Below are 12 films with (110) faces. For each, the mean nearest-neighbour distance, density of states near the Fermi level, work function and surface energy are given. The values come from r2SCAN calculations in the unnamed code.

| crystal | crystal structure | film | mean nearest-neighbour distance (Å) | DOS within 0.2 eV of the Fermi level (states/eV per atom) | work function (eV) | surface energy (J/m²) |
|---|---|---|---|---|---|---|
| VO2(110) | P4_2/mnm | 6.4 Å | 1.804 | 0.159 | 5.56 | 0.30 |
| MoB4(110) | Immm | 7.6 Å | 1.822 | 0.253 | 5.06 | 2.10 |
| Ta3WMo2(110) | P4/mmm | 6.8 Å | 2.753 | 0.998 | 4.74 | 3.06 |
| InAu3Sb2(110) | I4/mmm | 11.2 Å | 2.761 | 0.443 | 4.68 | 0.46 |
| MnAl2Ni(110) | P4/mmm | 9.9 Å | 2.474 | 0.500 | 4.58 | 1.76 |
| Ti2ZnSn(110) | Pmmm | 11.8 Å | 2.799 | 0.975 | 4.24 | 1.34 |
| LiNi2Sn(110) | Heusler | 6.4 Å | 2.450 | 0.540 | 4.14 | 1.18 |
| TaC(110) | rock salt | 14.1 Å | 2.177 | 0.356 | 3.98 | 3.43 |
| ZrSi2(110) | Fddd | 11.0 Å | 2.550 | 0.390 | 3.75 | 2.02 |
| Ca(110) | fcc | 7.8 Å | 3.816 | 1.214 | 2.79 | 0.57 |
| Y4TaN5(110) | I4 | 21.1 Å | 2.219 | 0.321 | 2.65 | 1.88 |
| SrCu2N2(110) | P2/m | 5.0 Å | 1.989 | 0.729 | 2.54 | 0.22 |

In most cases a larger mean nearest-neighbour distance goes with a higher density of states near the Fermi level. This is a tendency, not a law. Compare ZrSi2(110) and SrCu2N2(110). The mean nearest-neighbour distance of ZrSi2(110) is larger: 2.550 Å against 1.989 Å. But its density of states near the Fermi level is lower: 0.390 states/eV per atom against 0.729 states/eV per atom. InAu3Sb2(110) and LiNi2Sn(110) form a further exception. With 2.761 Å, InAu3Sb2(110) has a larger mean nearest-neighbour distance than LiNi2Sn(110) with 2.450 Å. But the density of states near the Fermi level of InAu3Sb2(110) is lower: 0.443 states/eV per atom for InAu3Sb2(110), 0.540 states/eV per atom for LiNi2Sn(110). Compare Ta3WMo2(110) and InAu3Sb2(110). Mean nearest-neighbour distance: 2.753 Å and 2.761 Å. Density of states near the Fermi level: 0.998 states/eV per atom and 0.443 states/eV per atom. Similar mean nearest-neighbour distance, different density of states near the Fermi level.